# Computed minimum direct gap and surface energy for a set of films with (11-20) faces

This table collects the minimum direct gap and surface energy of 15 films with (11-20) faces. The values come from PBEsol calculations carried out in Quantum ESPRESSO 7.5.

```json
[
  {"crystal": "Hg3Te2Se(11-20)", "crystal structure": "P3m1", "film": "9.1 Å", "minimum direct gap (eV)": 0.571, "surface energy (J/m²)": 0.15},
  {"crystal": "SrZn2SbAs(11-20)", "crystal structure": "P3m1", "film": "6.5 Å", "minimum direct gap (eV)": 0.589, "surface energy (J/m²)": 0.57},
  {"crystal": "InAlN2(11-20)", "crystal structure": "R3m", "film": "4.9 Å", "minimum direct gap (eV)": 0.649, "surface energy (J/m²)": 1.72},
  {"crystal": "Si7C(11-20)", "crystal structure": "R3m", "film": "3.7 Å", "minimum direct gap (eV)": 0.746, "surface energy (J/m²)": 0.87},
  {"crystal": "AlGaIn2N4(11-20)", "crystal structure": "R3m", "film": "6.7 Å", "minimum direct gap (eV)": 0.955, "surface energy (J/m²)": 1.47},
  {"crystal": "CdHgS2(11-20)", "crystal structure": "P3m1", "film": "8.3 Å", "minimum direct gap (eV)": 1.331, "surface energy (J/m²)": 0.29},
  {"crystal": "Pb2SeS(11-20)", "crystal structure": "P3m1", "film": "10.1 Å", "minimum direct gap (eV)": 1.399, "surface energy (J/m²)": 0.15},
  {"crystal": "AlBPN(11-20)", "crystal structure": "P3m1", "film": "4.7 Å", "minimum direct gap (eV)": 1.518, "surface energy (J/m²)": 1.52},
  {"crystal": "GaBN2(11-20)", "crystal structure": "R3m", "film": "7.2 Å", "minimum direct gap (eV)": 1.847, "surface energy (J/m²)": 1.04},
  {"crystal": "Al4InAs3P2(11-20)", "crystal structure": "R3m", "film": "4.0 Å", "minimum direct gap (eV)": 2.037, "surface energy (J/m²)": 0.64},
  {"crystal": "Hg2AsI(11-20)", "crystal structure": "R3m", "film": "4.5 Å", "minimum direct gap (eV)": 2.053, "surface energy (J/m²)": 0.08},
  {"crystal": "Zn3Cd2Se2S3(11-20)", "crystal structure": "R3m", "film": "6.0 Å", "minimum direct gap (eV)": 2.081, "surface energy (J/m²)": 0.42},
  {"crystal": "MgAlGaO4(11-20)", "crystal structure": "R3m", "film": "4.7 Å", "minimum direct gap (eV)": 2.824, "surface energy (J/m²)": 0.96},
  {"crystal": "Ba2HF3(11-20)", "crystal structure": "R3m", "film": "8.7 Å", "minimum direct gap (eV)": 3.369, "surface energy (J/m²)": 0.43},
  {"crystal": "ScAlO3(11-20)", "crystal structure": "R3m", "film": "11.2 Å", "minimum direct gap (eV)": 3.896, "surface energy (J/m²)": 1.37}
]
```

Within this set, the surface energy does not follow the minimum direct gap in any recognizable way.